For 12 crystals of space group P6_3/mmc, we calculated the mean nearest-neighbour distances with PET-OMat-S, running UPET. Here is what came out. The mean atomic mass is given by the formula of each crystal and is not an output of the calculations.

```
crystal  mean atomic mass (u)  mean nearest-neighbour distance (Å)
SrMg3                    40.1                                 3.32
NiIrSi                   93.0                                 2.41
TiAlAu                   90.6                                 2.67
CsSb                    127.3                                 3.90
NaCoO2                   28.5                                 2.05
MnGaPt                  106.6                                 2.59
AlAu2                   140.3                                 2.70
LiB                       8.9                                 1.94
NiRe3                   154.3                                 2.68
Mg3ReH7                  24.2                                 1.84
VWN2                     65.7                                 2.10
NbFe2                    68.2                                 2.52
```

As a rough rule here, the larger the mean nearest-neighbour distance, the higher the mean atomic mass. SrMg3 and NiIrSi go against this. The mean nearest-neighbour distance of SrMg3 is larger (3.32 Å versus 2.41 Å), but its mean atomic mass, 40.1 u, is lower than the 93.0 u of NiIrSi. Compare TiAlAu and NiRe3. Their mean nearest-neighbour distance values, 2.67 Å and 2.68 Å, are nearly equal, whereas their mean atomic mass values, 90.6 u and 154.3 u, are clearly apart.